A table of 15 crystals that contain gallium is given below, with the maximum zone-centre phonon frequency without LO shift, formation energy, minimum optical phonon frequency and volume per atom of each. These quantities were computed with PET-MAD-S 1.6, and UPET was used for the calculations.

\begin{tabular}{lrrrrr}
\hline
crystal & structure & max. phonon at Γ, no LO shift (cm⁻¹) & formation energy (eV/atom) & min. optical phonon at Γ (cm⁻¹) & volume per atom (Å³) \\
\hline
YSc2GaN4 & R3m & 672.26 & -1.60 & 88.6 & 11.59 \\
Al2Ga3InN6 & Cm & 767.42 & -0.86 & 113.3 & 11.70 \\
AlGa3In4SbN7 & Pm & 705.18 & -0.30 & 63.8 & 14.78 \\
MgZnGa & I-4m2 & 250.46 & 0.17 & -32.1 & 20.98 \\
AlGa5As4P2 & Pmm2 & 395.53 & -0.49 & 56.3 & 21.95 \\
BaGaGeF & P4/nmm & 262.87 & -1.86 & 54.3 & 22.26 \\
Zr2GaSb3 & P-4m2 & 188.27 & -0.66 & 76.0 & 22.70 \\
Ga5SbAs3P & Cm & 336.20 & -0.40 & 63.2 & 23.38 \\
GaIn2P3 & Imm2 & 357.90 & -0.41 & 71.2 & 23.77 \\
Mg4GaSb & R-3m & 266.98 & -0.31 & 73.1 & 24.01 \\
Al2Ga2SbAs3 & Amm2 & 357.92 & -0.43 & 50.7 & 24.41 \\
CaZrGa2Pb2 & Amm2 & 202.20 & -0.32 & 37.1 & 24.67 \\
Ga2Ag2Te3Se & Fmm2 & 258.70 & -0.20 & -55.9 & 25.44 \\
Ga2In4Sb3P3 & P3m1 & 342.59 & -0.21 & 26.0 & 28.24 \\
Ga2InSb2As & Cm & 242.90 & -0.27 & 52.1 & 28.59 \\
\hline
\end{tabular}

As a rule, crystals with a higher formation energy are seen to have a lower minimum optical phonon frequency, although there are exceptions. Not all crystals follow the trend, as AlGa3In4SbN7 and Al2Ga2SbAs3 show. The formation energy is higher for AlGa3In4SbN7 (-0.30 eV/atom versus -0.43 eV/atom), but the minimum optical phonon frequency of AlGa3In4SbN7, 63.8 cm⁻¹, is higher than that of Al2Ga2SbAs3, 50.7 cm⁻¹. The highest formation energy in the table is found for MgZnGa (0.17 eV/atom), and the lowest formation energy for BaGaGeF (-1.86 eV/atom). In the table of phonon frequencies, a negative value is used to stand for an imaginary frequency. Such a frequency indicates that the structure is not stable in this form. Whether all of these crystals can be made is not shown by calculations of this kind, and some of them exist only on paper.